**The Debye temperature, shear modulus and longitudinal speed of sound of crystals that contain selenium**

This table gives the Debye temperature, shear modulus and longitudinal speed of sound for 16 crystals that contain selenium. The values come from calculations with PET-MAD-S 1.6, done in UPET. A calculated crystal is not necessarily one that can be made. These calculations do not decide this. Some of the crystals here are known only on paper.

| crystal | elastic Debye temperature (K) | shear modulus (GPa) | longitudinal speed of sound (km/s) |
|---|---|---|---|
| Ag3PSe4 (Pmn2_1) | 174.93 | 13.1 | 3.19 |
| CuAg2AsSe4 (Ama2) | 146.12 | 9.1 | 2.96 |
| MgZn2CdSe2S2 (Cmm2) | 271.91 | 23.6 | 4.58 |
| Pd4Bi4TeSe3 (R3) | 197.08 | 27.2 | 3.45 |
| Y4P2Se2S (P-42m) | 175.96 | 9.7 | 4.18 |
| Mg2Zn2TeSeS2 (Pm) | 279.80 | 22.8 | 4.69 |
| GaSe (rock salt) | 255.20 | 26.5 | 4.05 |
| Mg3CdSeS3 (Amm2) | 286.35 | 18.9 | 5.12 |
| Li3TlTeSe2 (P4/mmm) | 219.12 | 17.7 | 3.54 |
| Cd2PbTe2Se (Cm) | 141.60 | 11.8 | 2.72 |
| Mg3Zn6Cd3Se4S8 (Cm) | 273.39 | 22.4 | 4.67 |
| Zn3Cd2PbSe6 (Cm) | 195.14 | 17.6 | 3.37 |
| Zn2Hg2SeS3 (Pmm2) | 214.58 | 21.1 | 3.78 |
| GaIn2Cu3Se3S3 (P31m) | 243.78 | 21.5 | 4.25 |
| MgZn3Se4 (I-42m) | 273.95 | 26.3 | 4.42 |
| Cd2Hg2SeS3 (Pmm2) | 164.96 | 13.4 | 3.39 |

- At the top of the range in shear modulus stands Pd4Bi4TeSe3, with 27.2 GPa. At the bottom stands CuAg2AsSe4, with 9.1 GPa.
- The table shows a link between the two properties. A higher Debye temperature mostly comes with a higher shear modulus.
- The tendency fails for Mg3CdSeS3 and Pd4Bi4TeSe3. Of the two, Mg3CdSeS3 has the higher Debye temperature, with 286.35 K against 197.08 K. But the shear modulus of Mg3CdSeS3 is lower: 18.9 GPa against 27.2 GPa.
- For Pd4Bi4TeSe3 and Zn3Cd2PbSe6, the Debye temperature is nearly the same, 197.08 K against 195.14 K. The shear modulus differs clearly, 27.2 GPa against 17.6 GPa.